PBEsol calculations in CP2K give the maximum atomic spin moments of the 7 crystals that contain vanadium listed here. The structures were relaxed beforehand with r2SCAN. The formula alone fixes the mean atomic mass, so it is not a result of the calculations.

```
crystal	structure	max. spin moment of an atom (μB)	mean atomic mass (u)
VCrO3	R3c	3.207	30.19
VSe	Cmcm	2.859	64.96
V4GaTe8	F-43m	2.263	99.56
Ti2NbVO8	C222	1.840	30.63
V4GaSe8	F-43m	1.603	69.64
V4GaS8	F-43m	1.475	40.77
NaV2O5	Pmmn	0.605	25.61
```

The maximum atomic spin moment does not follow the mean atomic mass in any clear way here.